The table lists the band gaps of 8 crystals of space group Cm, calculated with PBE in Quantum ESPRESSO. The crystal structures were relaxed beforehand with PBE+D3(BJ), a different method from the one used for these values. Unlike the other columns, the mean atomic mass is obtained directly from the formula and not from the calculations.

| crystal | band gap (eV) | mean atomic mass (u) |
|---|---|---|
| W3Se2S4 | 0.8 | 93 |
| Mo4Te3S5 | 0.5 | 77 |
| Bi4TeSe2S3 | 0.4 | 122 |
| Bi4TeSeS4 | 0.4 | 117 |
| Bi4TeSe3S2 | 0.2 | 126 |
| ZrMo2S6 | 0.0 | 53 |
| NbWS4 | 0.0 | 67 |
| Bi2Sb2Te3Se3 | 0.0 | 128 |

No clear relation between the band gap and the mean atomic mass is apparent in the table.